## Calculated outward shift of the neighbours and maximum shift of a host atom for point defects in crystals that contain silicon

The table below lists the outward shift of the neighbours and maximum shift of a host atom of 14 point defects in crystals that contain silicon, all calculated with r2SCAN in VASP 6.6.1.

```
crystal     crystal structure                                               defect  mean outward shift of neighbours (Å)  max. shift of a host atom (Å)
CaSi2                    R-3m           Si vacancy (site 1 of 2), cell of 23 atoms                                -0.352                          0.399
W3Mo2Si10                C2/m                         Mo vacancy, cell of 29 atoms                                -0.053                          0.081
NbSi2C3                 I-4m2  C vacancy (next to 2 Nb and 2 Si), cell of 29 atoms                                -0.127                          0.244
FePdSi4                  R-3m                         Fe vacancy, cell of 23 atoms                                -0.073                          0.534
LaRhSi3                  I4mm    Rh-on-Si antisite (5-fold site), cell of 25 atoms                                 0.058                          0.082
ZrSiC2                    R3m                         Si vacancy, cell of 27 atoms                                 0.447                          0.534
SiGe2                    P3m1           Si vacancy (site 1 of 2), cell of 23 atoms                                -0.103                          0.466
Zr3HfSi4S4               I4mm           Zr vacancy (site 2 of 2), cell of 23 atoms                                -0.003                          0.124
TiNbMoSi6                  P2                         Nb vacancy, cell of 35 atoms                                -0.071                          0.158
HfPtSi2                Pmc2_1                  Si-on-Pt antisite, cell of 32 atoms                                 0.052                          0.154
W3MoSi8                  P2/m            W vacancy (site 1 of 2), cell of 23 atoms                                -0.053                          0.074
SiGe              zinc blende                         Ge vacancy, cell of 31 atoms                                -0.150                          0.150
Si5Sn                  P2_1/m           Si vacancy (site 1 of 5), cell of 23 atoms                                -0.433                          0.741
MgSiN2                  I-42d                   Si-on-N antisite, cell of 32 atoms                                 0.225                          0.506
```

The outward shift of the neighbours ranged from -0.433 Å for the Si vacancy in Si5Sn to 0.447 Å for the Si vacancy in ZrSiC2, so these two crystals had the smallest and the largest outward shift of the neighbours in the set. The values did not reveal any clear link between the maximum shift of a host atom and the outward shift of the neighbours.